The table lists minimum direct gaps for 11 crystals that contain germanium, calculated with r2SCAN+rVV10 in VASP. Structural relaxation used a different method, PBE+D3(BJ). The column of mean atomic mass follows directly from each formula.

<table>
<tr><th>crystal</th><th>structure</th><th>mean atomic mass (u)</th><th>minimum direct gap (eV)</th></tr>
<tr><td>CdGeCl6</td><td>R3</td><td>49.72</td><td>2.960</td></tr>
<tr><td>GeO2</td><td>P4_2/nmc</td><td>34.88</td><td>2.768</td></tr>
<tr><td>HfTiGe2O8</td><td>Pmm2</td><td>41.63</td><td>2.625</td></tr>
<tr><td>ZrHfGe2O8</td><td>Pmm2</td><td>45.25</td><td>1.545</td></tr>
<tr><td>GeSnS4</td><td>P2/m</td><td>53.26</td><td>1.301</td></tr>
<tr><td>GeSn4Se5S5</td><td>P3m1</td><td>73.51</td><td>0.775</td></tr>
<tr><td>HfGeSn3Se5S5</td><td>P3m1</td><td>77.49</td><td>0.689</td></tr>
<tr><td>LaYGeI2</td><td>R3m</td><td>110.85</td><td>0.660</td></tr>
<tr><td>GeSnSe2S2</td><td>Pm</td><td>68.90</td><td>0.609</td></tr>
<tr><td>HfGeTe4</td><td>Cmc2_1</td><td>126.92</td><td>0.377</td></tr>
<tr><td>GeSn2Se6</td><td>C2/m</td><td>87.10</td><td>0.361</td></tr>
</table>

Of all entries, CdGeCl6 has the largest minimum direct gap (2.960 eV) and GeSn2Se6 the smallest (0.361 eV). As mean atomic mass rises, minimum direct gap mostly falls. CdGeCl6 and HfTiGe2O8 break the pattern. The mean atomic mass of CdGeCl6 is higher (49.72 u against 41.63 u), but its minimum direct gap is larger (2.960 eV against 2.625 eV). Averaged over the 3 crystals that contain oxygen, the minimum direct gap is 2.313 eV. Over the remaining crystals it is 0.967 eV.